## A table of minimum direct gap, mean nearest-neighbour distance and electron affinity for films with (010) faces

This table collects calculated minimum direct gap, mean nearest-neighbour distance and electron affinity for 6 films with (010) faces, obtained with PBEsol in the unnamed plane-wave code.

| crystal | crystal structure | film | minimum direct gap (eV) | mean nearest-neighbour distance (Å) | electron affinity (eV) |
|---|---|---|---|---|---|
| GaSbP2(010) | Ima2 | 9.6 Å | 0.8 | 2.3913 | 4.03 |
| InTlI2(010) | – | 12 Å, Tl at the surface | 1.5 | 3.2296 | 2.90 |
| SrTaNO2(010) | Pmc2_1 | 17.2 Å | 1.6 | 2.0431 | 3.98 |
| Lu2Se3(010) | Immm | 5.5 Å | 1.9 | 2.6832 | 3.96 |
| ZnPbO2(010) | P2_1/m | 5.5 Å | 2.6 | 1.9265 | 2.71 |
| TiO2(010) | Pnma | 7.5 Å | 3.4 | 1.8085 | 4.41 |

Among these crystals, the minimum direct gap is largest for TiO2(010) (3.4 eV) and smallest for GaSbP2(010) (0.8 eV). As a tendency, the mean nearest-neighbour distance decreases as the minimum direct gap increases, so crystals with a larger minimum direct gap mostly show a smaller mean nearest-neighbour distance. The tendency does not hold for InTlI2(010) and GaSbP2(010). Although the minimum direct gap of InTlI2(010) is larger (1.5 eV against 0.8 eV), its mean nearest-neighbour distance is larger (3.2296 Å against 2.3913 Å). Taking the 3 crystals that contain oxygen separately, their mean minimum direct gap is 2.5 eV, compared with 1.4 eV for the remaining crystals.